**Effective electron mass and band gap for a set of crystals of four elements**

We consider 8 crystals of four elements. Their effective electron mass and band gap, given in the table, are results of PBEsol calculations carried out in VASP. It is well known that PBEsol tends to give band gaps smaller than those measured.

```
crystal	structure	electron mass (mₑ)	band gap (eV)
MgZnTeSe	Cc	0.1	1.705
ScSnSe2I	I-4m2	0.2	0.537
Sc3AlIn2N6	P31m	0.2	1.621
Sc2Ga3In3O12	R3	0.3	2.490
Al2Ga4AsP5	Pmm2	0.4	1.330
RbNaH2O2	Pm	0.5	2.571
K2PdBr3Cl	Amm2	0.8	1.194
TiAg4Se2S2	P-42_1m	1.0	1.075
```

In this table, the effective electron mass and the band gap show no clear relation to each other. The mean effective electron mass is 0.2 mₑ among the 3 crystals that contain scandium and 0.6 mₑ among the rest.